Table of net spin moment per atom, degree of spin polarisation near the Fermi level and density of states near the Fermi level for crystals of three elements

For 9 crystals of three elements, the net spin moment per atom, degree of spin polarisation near the Fermi level and density of states near the Fermi level listed here were obtained from calculations with revPBE, carried out in Quantum ESPRESSO 7.5. These calculations start from structures that had been relaxed with PBEsol. The values of mean atomic mass are taken from the formula of each crystal and were not calculated.

| crystal | mean atomic mass (u) | net moment per atom (μB) | degree of spin polarisation (%) | DOS within 0.2 eV of the Fermi level (states/eV per atom) |
|---|---|---|---|---|
| Co3Pt2Re3 (P-6m2) | 141 | 0.378 | 13.62 | 0.97 |
| Ni2PdPt (Cmmm) | 105 | 0.529 | 65.73 | 1.52 |
| CoNi2Pt (Pmmm) | 93 | 0.887 | 68.39 | 1.17 |
| Mn2Ni5Pt (Pmmm) | 75 | 1.158 | 10.68 | 0.99 |
| LaMn2Ni3 (P6/mmm) | 71 | 1.280 | 17.65 | 0.76 |
| Mn2CoNi5 (Pmmm) | 58 | 1.208 | 16.00 | 1.10 |
| NbCrN2 (R-3m) | 43 | 0.492 | 16.99 | 0.50 |
| Fe2NF (R-3m) | 36 | 0.753 | 46.95 | 0.64 |
| FeNiB2 (Imma) | 34 | 0.193 | 41.43 | 0.42 |

The mean atomic mass generally increases with the density of states near the Fermi level. Where the density of states near the Fermi level is higher, the mean atomic mass is for the most part higher too. The tendency does not hold for CoNi2Pt and Co3Pt2Re3. With a density of states near the Fermi level of 1.17 states/eV per atom, CoNi2Pt lies above Co3Pt2Re3 at 0.97 states/eV per atom, yet the mean atomic mass of CoNi2Pt is lower, with 93 u against 141 u. At the upper end of the range in density of states near the Fermi level stands Ni2PdPt, with 1.52 states/eV per atom. At the lower end stands FeNiB2, with 0.42 states/eV per atom.